Below are 12 crystals of space group Cmmm that contain sulfur with their density of states near the Fermi level and lattice parameter a. All values are calculated, with PBE in SIESTA.

| crystal | DOS within 0.2 eV of the Fermi level (states/eV per atom) | a (Å) |
|---|---|---|
| VSO | 0.5 | 6.4697 |
| WSO | 0.4 | 6.9559 |
| RuSiS4 | 0.4 | 7.6167 |
| PtRuS4 | 0.9 | 7.6685 |
| RuSnS4 | 0.6 | 8.1412 |
| MoSnS4 | 0.6 | 8.1890 |
| WSnS4 | 0.5 | 8.2306 |
| TiMoS4 | 0.7 | 8.2821 |
| NbMoS4 | 0.7 | 8.4272 |
| TaSnS4 | 0.3 | 8.4588 |
| GePbS4 | 0.7 | 8.6042 |
| ZrSnS4 | 0.1 | 8.6496 |

I see no clear relation between the density of states near the Fermi level and the lattice parameter a in this table. Separating out the 5 crystals that contain tin gives a mean lattice parameter a of 8.3338 Å for them and 7.7178 Å for the rest. The lattice parameter a ranges from 6.4697 Å for VSO to 8.6496 Å for ZrSnS4.